# Table of calculated elastic constant C33, net spin moment per atom and elastic constant C13 for crystals of space group P4/mmm

The elastic constant C33, net spin moment per atom and elastic constant C13 reported here for 10 crystals of space group P4/mmm are calculated values. They were obtained with VASP, using PBEsol.

```
crystal   C33 (GPa)  net moment per atom (μB)  C13 (GPa)
VAu3         211.79                      0.00      150.1
AlFe3Co2     212.66                      1.64      176.8
NbCo2Pt      383.89                      0.18      190.7
Ba2VSbO6     271.61                      0.14       91.3
CrMoC2       717.36                      0.42      134.7
Co2AuSn      223.90                      0.30      162.8
NbAlCo2      317.84                      0.35      160.3
Al2CoPt      262.29                      0.18      167.3
Mn2NiPt      254.90                      2.02      158.3
FeCo2Ni      297.85                      1.58      163.2
```

When the crystals are compared by net spin moment per atom, no consistent trend in the elastic constant C13 is observed. With 2.02 μB, Mn2NiPt has the largest net spin moment per atom of all crystals in the table, whereas the net spin moment per atom of VAu3 is smallest, at 0.00 μB.